Results for indium-doped crystals that contain copper: change in volume per atom, substitution energy and distance to the site's neighbours

The table gives change in volume per atom, substitution energy and distance to the site's neighbours for 11 indium-doped crystals that contain copper, calculated with PET-OMat-S in UPET.

```json
[
  {"crystal": "Al5NiCu", "crystal structure": "R3m", "defect": "In-doped, cell of 28 atoms", "change in volume (%)": 2.9, "substitution energy (eV)": 0.9, "mean distance to neighbours (Å)": 2.9072},
  {"crystal": "CdCu2GeTe4", "crystal structure": "I-42m", "defect": "In-doped, cell of 40 atoms", "change in volume (%)": 0.5, "substitution energy (eV)": 0.3, "mean distance to neighbours (Å)": 2.8778},
  {"crystal": "Al3Cu2", "crystal structure": "P-3m1", "defect": "In-doped, cell of 30 atoms", "change in volume (%)": 4.6, "substitution energy (eV)": 2.5, "mean distance to neighbours (Å)": 2.8311},
  {"crystal": "CuAgHgGeTe4", "crystal structure": "I-4", "defect": "In-doped, cell of 32 atoms", "change in volume (%)": 1.0, "substitution energy (eV)": -0.6, "mean distance to neighbours (Å)": 2.8224},
  {"crystal": "CuAgHgSiSe4", "crystal structure": "I-4", "defect": "In-doped, cell of 32 atoms", "change in volume (%)": 0.7, "substitution energy (eV)": -0.3, "mean distance to neighbours (Å)": 2.7755},
  {"crystal": "AlNiCu", "crystal structure": "I4mm", "defect": "In-doped, cell of 27 atoms", "change in volume (%)": 2.4, "substitution energy (eV)": 1.4, "mean distance to neighbours (Å)": 2.7360},
  {"crystal": "ZnCu2SiSe4", "crystal structure": "Pmn2_1", "defect": "In-doped, cell of 32 atoms", "change in volume (%)": 2.0, "substitution energy (eV)": 0.9, "mean distance to neighbours (Å)": 2.6885},
  {"crystal": "Cu2GeSe3", "crystal structure": "Imm2", "defect": "In-doped, cell of 30 atoms", "change in volume (%)": 1.1, "substitution energy (eV)": -0.7, "mean distance to neighbours (Å)": 2.6363},
  {"crystal": "Cu2GeS3", "crystal structure": "Imm2", "defect": "In-doped, cell of 30 atoms", "change in volume (%)": 1.3, "substitution energy (eV)": -0.6, "mean distance to neighbours (Å)": 2.5006},
  {"crystal": "ZnCu2GeS4", "crystal structure": "I-4", "defect": "In-doped, cell of 32 atoms", "change in volume (%)": 1.7, "substitution energy (eV)": -0.4, "mean distance to neighbours (Å)": 2.4692},
  {"crystal": "Cu2GeO4", "crystal structure": "I4_1/amd", "defect": "In-doped, cell of 28 atoms", "change in volume (%)": 2.9, "substitution energy (eV)": 1.2, "mean distance to neighbours (Å)": 2.0841}
]
```

Crystals with a higher substitution energy mostly have a larger change in volume per atom as well. In-doped CdCu2GeTe4 goes against this. Its substitution energy is higher than that of In-doped Cu2GeS3 (0.3 eV against −0.6 eV), yet its change in volume per atom is smaller (0.5 % against 1.3 %). In-doped CuAgHgSiSe4 is another exception. It has the higher substitution energy (−0.3 eV against −0.7 eV for In-doped Cu2GeSe3), yet its change in volume per atom is smaller, at 0.7 % against 1.1 %. At the top of the range in change in volume per atom stands In-doped Al3Cu2, with 4.6 %. At the bottom stands In-doped CdCu2GeTe4, with 0.5 %.